## Volume per atom and maximum zone-centre phonon frequency without LO shift of crystals that contain bismuth

Below are 11 crystals that contain bismuth with their volume per atom and maximum zone-centre phonon frequency without LO shift. The values come from calculations with PET-MAD-S 1.6+D3(BJ), run in UPET. The mean atomic mass is not a calculated result. It follows from the formula.

```
crystal         structure  mean atomic mass (u)  volume per atom (Å³)  max. phonon at Γ, no LO shift (cm⁻¹)
BiSbI6                 R3                136.52                 41.55                                   154
BiSbI6               P312                136.52                 41.67                                   154
YPtBi        half-Heusler                164.32                 24.60                                   162
BiTeBr             P6_3mc                138.83                 34.71                                   164
Bi4TeSe5               Cm                135.84                 29.78                                   174
BiSb3Te2Se4            Cm                114.53                 29.28                                   201
InBi3Se3S3            R3m                107.49                 26.36                                   263
Li3BiTe3              R3c                 87.51                 27.74                                   361
LaBiS2O            P4/nmm                 85.60                 22.41                                   498
TaBiF8               Cmmm                 54.19                 13.20                                   698
BiSbN2F2             C2/c                 66.12                 14.54                                   712
```

Crystals with a higher maximum zone-centre phonon frequency without LO shift mostly have a lower mean atomic mass. One exception is YPtBi. It has a higher maximum zone-centre phonon frequency without LO shift than BiSbI6 (R3) (162 cm⁻¹ against 154 cm⁻¹), but a higher mean atomic mass (164.32 u against 136.52 u).